**Calculation results for crystals of space group I-42m, band gaps**

This table holds calculated band gaps for 8 crystals of space group I-42m. The method was LDA, run in VASP 6.6.1. The structures used here come from an earlier relaxation with PBE. The mean atomic mass comes from the formula alone. No calculation is needed for it.

| crystal | mean atomic mass (u) | band gap (eV) |
|---|---|---|
| ZrAl2PbSe6 | 82.62 | 0.00 |
| BaZrAl2Se6 | 75.63 | 0.00 |
| CaZrAl2Se6 | 65.91 | 0.00 |
| Si7Ge | 33.65 | 0.41 |
| Li2ZnSnS4 | 40.78 | 1.55 |
| SrZr2PbO6 | 57.33 | 3.26 |
| BaSrZr2O6 | 50.34 | 3.37 |
| SrCaZr2O6 | 40.61 | 3.67 |

Averaged over the 3 crystals that contain oxygen, the band gap is 3.43 eV. Averaged over the others, it is 0.39 eV. Where the band gap is larger, the mean atomic mass is mostly lower. BaSrZr2O6 is an exception. Its band gap is larger than that of Si7Ge, 3.37 eV against 0.41 eV. Yet its mean atomic mass is higher, 50.34 u against 33.65 u.